The table lists the band gap, layer spacing and mean nearest-neighbour distance of 10 sheets that contain hafnium, calculated with rev-vdW-DF2 in Quantum ESPRESSO 7.5.

```
crystal                         form  band gap (eV)  layer spacing (Å)  mean nearest-neighbour distance (Å)
Hf3TiS8                     2 layers          0.714              5.817                                 2.49
ZrHfS4                      2 layers          1.041              5.844                                 2.55
Zr2Hf3S10                   2 layers          1.082              5.857                                 2.55
HfSeS        turned 180°, Se over Hf          0.768              6.123                                 2.59
Hf3Se5S                     2 layers          0.627              6.183                                 2.62
HfWSe4                      2 layers          0.000              6.448                                 2.58
HfTiTe2Se2                  2 layers          0.000              6.454                                 2.66
HfTeSe                      3 layers          0.000              6.504                                 2.74
HfSnTe2Se2                  2 layers          0.000              6.567                                 2.74
Hf3Te2Se2S2                 2 layers          0.000              6.640                                 2.65
```

Broadly, a larger layer spacing goes with a smaller band gap in this set. Zr2Hf3S10 runs against this trend: its layer spacing is larger than that of Hf3TiS8 (5.857 Å against 5.817 Å), yet its band gap, at 1.082 eV, is larger than the 0.714 eV of Hf3TiS8. For the 7 crystals that contain selenium, the mean band gap is 0.199 eV, compared with 0.946 eV for all other entries.